### Poisson's ratio, transverse speed of sound and volume per atom computed for a set of crystals of two elements

Below are the calculated Poisson's ratio, transverse speed of sound and volume per atom of 16 crystals of two elements. The calculations used SevenNet-0 as implemented in SevenNet 0.13.0.

```
crystal    structure  Poisson's ratio  transverse speed of sound (km/s)  volume per atom (Å³)
Sr3Bi4          Fdd2           0.3688                             0.984                 37.03
Th2Al         I4/mcm           0.3950                             1.296                 28.21
ScSb       rock salt           0.3864                             1.562                 25.85
PdAs2           Pa-3           0.4437                             1.319                 18.87
ScP        rock salt           0.2798                             3.764                 18.84
Nb3Hg          Pm-3n           0.3876                             2.019                 18.72
Hf2P           P-62m           0.3389                             2.098                 18.03
ZrZn2    cubic Laves           0.3826                             1.986                 16.99
TaPt4           I4/m           0.4221                             1.426                 16.00
PdPt          P4/mmm           0.3842                             1.697                 15.56
GaIr       CsCl type           0.4560                             1.111                 14.40
V5Au            Cmmm           0.4227                             1.876                 14.27
AlRh       CsCl type           0.3819                             2.580                 13.56
Ni3Pd           Pmmm           0.3817                             2.314                 12.05
ZrO2        P4_2/nmc           0.3806                             2.603                 11.75
NbN          WC type           0.2924                             4.364                 11.09
```

- Of all the entries, GaIr reaches the highest Poisson's ratio and ScP the lowest, with 0.4560 and 0.2798 respectively.
- Crystals with a higher Poisson's ratio tend to have a lower transverse speed of sound, though not in every case.
- A departure from this pattern is seen for Nb3Hg and Sr3Bi4. Their Poisson's ratios are 0.3876 and 0.3688, so Nb3Hg has the higher Poisson's ratio, but the transverse speeds of sound are 2.019 km/s and 0.984 km/s, so the transverse speed of sound of Nb3Hg is higher.